### Results for crystals of space group I-42m that contain tellurium: minimum optical phonon frequency, formation energy and lattice parameter c

Below are the minimum optical phonon frequency, formation energy and lattice parameter c of 7 crystals of space group I-42m that contain tellurium. All values come from calculations with PET-OMat-S+D3(BJ) in UPET.

| crystal | min. optical phonon at Γ (cm⁻¹) | formation energy (eV/atom) | c (Å) |
|---|---|---|---|
| Cu2HgGeTe4 | 28 | -0.0462 | 11.90 |
| MgCu2GeTe4 | 38 | -0.1978 | 11.91 |
| CdCu2GeTe4 | 31 | -0.1006 | 11.91 |
| ZnCu2GeTe4 | 47 | -0.1102 | 11.92 |
| AlAgHg2Te4 | 21 | -0.1760 | 12.52 |
| InAgHg2Te4 | 21 | -0.1414 | 12.93 |
| TlAgHg2Te4 | 20 | -0.0612 | 13.10 |

Of the crystals in the table, ZnCu2GeTe4 has the highest minimum optical phonon frequency (47 cm⁻¹) and TlAgHg2Te4 has the lowest minimum optical phonon frequency (20 cm⁻¹). The minimum optical phonon frequency mostly runs against the lattice parameter c: crystals with a larger lattice parameter c generally show a lower minimum optical phonon frequency. An exception can be seen in ZnCu2GeTe4 and Cu2HgGeTe4. With a lattice parameter c of 11.92 Å against 11.90 Å, ZnCu2GeTe4 has the larger lattice parameter c, and still its minimum optical phonon frequency is higher: 47 cm⁻¹ against 28 cm⁻¹ for Cu2HgGeTe4.